Substitution energy and distance to the site's neighbours of tungsten-doped crystals that contain oxygen

For this exercise I calculated the substitution energy and distance to the site's neighbours of 9 tungsten-doped crystals that contain oxygen with r2SCAN, running the unnamed code, and collected the results in the table below.

| crystal | crystal structure | defect | substitution energy (eV) | mean distance to neighbours (Å) |
|---|---|---|---|---|
| MgMn2O8 | – | W-doped, sheet, cell of 33 atoms | -2.17 | 1.78 |
| MgMoO4 | C2/m | W-doped, cell of 24 atoms | -0.69 | 1.78 |
| BaMoO4 | I4_1/a | W-doped, cell of 24 atoms | -0.68 | 1.78 |
| ScV2AgO7 | C2 | W-doped, cell of 33 atoms | 1.91 | 1.80 |
| LaVO4 | P2_1/c | W-doped, cell of 24 atoms | 2.54 | 1.81 |
| BaTiO3 | P4mm | W-doped, cell of 40 atoms | 3.70 | 1.95 |
| Ba2Nb5O9 | P4/mmm | W-doped, cell of 32 atoms | 2.11 | 2.08 |
| Mg3Nb6O11 | P-3m1 | W-doped, cell of 40 atoms | 1.82 | 2.10 |
| Ti4O5 | I4/m | W-doped, cell of 36 atoms | 4.66 | 2.12 |

Crystals with a higher substitution energy mostly have a larger distance to the site's neighbours as well. Among the exceptions I count W-doped LaVO4 and W-doped Mg3Nb6O11. Here the crystal with the higher substitution energy, W-doped LaVO4 (2.54 eV against 1.82 eV), has the smaller distance to the site's neighbours (1.81 Å against 2.10 Å).

The defects are neutral, and their energies are given for atoms exchanged with the pure elements.